## Results for formation energy, band gap, mean nearest-neighbour distance and transverse speed of sound of crystals of space group P-43m

The formation energy, band gap, mean nearest-neighbour distance and transverse speed of sound of 8 crystals of space group P-43m were calculated with PBE+D3(BJ) by means of CP2K. The values are reported in the table below.

| crystal | formation energy (eV/atom) | band gap (eV) | mean nearest-neighbour distance (Å) | transverse speed of sound (km/s) |
|---|---|---|---|---|
| Cd4Te3Se | -0.39 | 0.6 | 2.74 | 1.5 |
| Cd4TeSe3 | -0.49 | 0.5 | 2.69 | 1.5 |
| GePb4C3 | 1.30 | 0.0 | 2.42 | 2.0 |
| Zn4Te3Se | -0.44 | 1.1 | 2.56 | 2.1 |
| In4SbP3 | -0.10 | 0.0 | 2.61 | 2.3 |
| Al4Sb3As | -0.14 | 0.8 | 2.56 | 2.8 |
| Ga4As3P | -0.34 | 0.6 | 2.42 | 3.0 |
| GeSn4C3 | 0.85 | 0.0 | 2.30 | 3.1 |

A tendency is seen for the mean nearest-neighbour distance to decrease as the transverse speed of sound increases: crystals with a higher transverse speed of sound mostly show a smaller mean nearest-neighbour distance. The tendency does not hold for In4SbP3 and GePb4C3. Here In4SbP3 has the higher transverse speed of sound (2.3 km/s, against 2.0 km/s for GePb4C3), but its mean nearest-neighbour distance, 2.61 Å, is larger than the 2.42 Å found for GePb4C3. When the 3 crystals that contain selenium are taken separately, their transverse speeds of sound average 1.7 km/s. The other crystals average 2.6 km/s.